Using VASP 6.6.1 and PBEsol, we determined the volume per atom, formation energy and density of 6 crystals of space group P-3m1. The table summarizes these results.

```
crystal     volume per atom (Å³)  formation energy (eV/atom)  density (g/cm³)
Ti3Fe6Sn2C                 12.11                      -0.047              8.3
RhIr                       13.86                       0.057             17.7
CsAlMo2O8                  17.92                      -2.356              3.7
TiNbAlC                    13.99                      -0.681              5.3
La3Zn2Tl                   26.85                      -0.322              7.8
NiCu5                      11.14                       0.001              9.3
```

The largest volume per atom in the table was found for La3Zn2Tl, at 26.85 Å³, and the smallest for NiCu5, at 11.14 Å³. The data showed a general tendency for the volume per atom to be smaller where the formation energy was higher. The comparison of RhIr with Ti3Fe6Sn2C ran counter to this: a formation energy of 0.057 eV/atom against -0.047 eV/atom came with a volume per atom of 13.86 Å³ against 12.11 Å³, so the volume per atom of RhIr was larger.